For 7 crystals of two elements, the following table gives the density, Fermi velocity and volume per atom as calculated with PBE in Quantum ESPRESSO. The mean atomic mass is not a result of the calculations. It follows directly from the formula.

\begin{tabular}{lrrrrr}
\hline
crystal & structure & density (g/cm³) & mean Fermi velocity (×10⁵ m/s) & mean atomic mass (u) & volume per atom (Å³) \\
\hline
NiCu & Cmmm & 8.9 & 3.2 & 61 & 11.367 \\
NiW2 & fluorite & 14.7 & 3.8 & 142 & 16.038 \\
TaMo2 & CdI2 type & 12.5 & 7.0 & 124 & 16.476 \\
InNi & R-3m & 8.7 & 5.8 & 87 & 16.611 \\
Al3In & Cmmm & 4.2 & 11.5 & 49 & 19.344 \\
AlCd & R-3m & 5.8 & 14.4 & 70 & 19.807 \\
ZrTe & WC type & 7.5 & 2.6 & 109 & 24.337 \\
\hline
\end{tabular}

As a rule of thumb, the volume per atom tends to be smaller where the density is higher. There are exceptions. Not all crystals follow this pattern. The density is higher for ZrTe (7.5 g/cm³) than for Al3In (4.2 g/cm³), whereas the volume per atom of ZrTe (24.337 Å³) is larger than that of Al3In (19.344 Å³). For ZrTe, the mean atomic mass is 109 u, while for Al3In it is 49 u. That difference explains why ZrTe is denser than Al3In despite its larger volume per atom, since density is the mean atomic mass divided by the volume per atom. Of all the crystals in the table, ZrTe has the largest volume per atom at 24.337 Å³, while NiCu has the smallest volume per atom at 11.367 Å³. Taking the 3 crystals that contain nickel on their own, their volume per atom averages 14.672 Å³. For the remaining crystals the mean is 19.991 Å³.